# Films with (100) faces: calculated electron affinity, band gap and mean nearest-neighbour distance

The electron affinity, band gap and mean nearest-neighbour distance of 15 films with (100) faces are tabulated below. I obtained them from calculations with r2SCAN, carried out in the unnamed code.

| crystal | crystal structure | film | electron affinity (eV) | band gap (eV) | mean nearest-neighbour distance (Å) |
|---|---|---|---|---|---|
| Sr2MgB2O6(100) | C2/m | 11.8 Å | 0.663 | 3.93 | 1.6573 |
| Ba2SrS3(100) | – | 11 Å, Ba at the surface | 1.794 | 2.10 | 3.0085 |
| LiSiNO(100) | Pca2_1 | 10.5 Å | 2.034 | 4.14 | 1.6895 |
| Sc2O3(100) | C2/m | 22.5 Å | 2.522 | 4.29 | 2.0366 |
| LaAgSO(100) | P4/nmm | 8.2 Å | 2.540 | 1.58 | 2.4052 |
| CaLi2SiO4(100) | I-42m | 10.0 Å | 2.685 | 4.42 | 1.7876 |
| CdSn2O3(100) | C2/m | 9.1 Å | 2.831 | 1.74 | 2.1254 |
| Mg2ZnSe2S(100) | Cmc2_1 | 18.5 Å | 3.095 | 3.21 | 2.4262 |
| YSc4N5(100) | C2/m | 14.1 Å | 3.310 | 0.58 | 2.1496 |
| Si2GeSnC2(100) | I-4m2 | 3.5 Å | 3.601 | 0.48 | 1.9543 |
| LaTaSiGeO8(100) | I-4m2 | 6.9 Å | 3.959 | 3.39 | 1.7743 |
| HgCdSe2(100) | Pmn2_1 | 11.0 Å | 4.530 | 1.26 | 2.6161 |
| Hf2Ti2SeO7(100) | – | 12 Å, Se at the surface | 4.705 | 1.51 | 1.9556 |
| MgAg2GeTe4(100) | I-42m | 15.8 Å | 5.316 | 0.40 | 2.6562 |
| PbO2(100) | Pbcn | 10.1 Å | 7.586 | 0.47 | 2.1139 |

The data show an inverse link between electron affinity and band gap, although some crystals may not follow it. An example against the trend: CaLi2SiO4(100) has a larger electron affinity than Ba2SrS3(100), 2.685 eV compared with 1.794 eV, and still a larger band gap, 4.42 eV compared with 2.10 eV.

No crystal in the table exceeds CaLi2SiO4(100) in band gap (4.42 eV), and none falls below MgAg2GeTe4(100) (0.40 eV). With values of 2.522 eV and 2.540 eV, Sc2O3(100) and LaAgSO(100) are almost equal in electron affinity, yet their band gap differs clearly: 4.29 eV against 1.58 eV.